Effective hole mass, band gap and effective electron mass were calculated for 6 crystals that contain aluminium with PBEsol+SOC in GPAW and are collected below. Input structures: relaxed with r2SCAN.

```
crystal    structure  hole mass (mₑ)  band gap (eV)  electron mass (mₑ)
NaAlS2         I-42d           0.749            3.5                0.28
LiAlS2         I-42d           0.708            3.4                0.43
GaAlN2          P3m1           0.692            2.9                0.23
AlAgSiS4         I-4           1.404            2.6                0.30
AlAuS2         I-42d           0.464            0.6                0.15
AlGaInAs3       Imm2           0.068            0.3                0.03
```

Where the effective hole mass is larger, the effective electron mass is mostly larger too. NaAlS2 and LiAlS2 go against the trend. Effective hole mass: 0.749 mₑ and 0.708 mₑ. Effective electron mass: 0.28 mₑ and 0.43 mₑ, so the effective electron mass of NaAlS2 is smaller. Range of effective hole mass: from 0.068 mₑ for AlGaInAs3 to 1.404 mₑ for AlAgSiS4.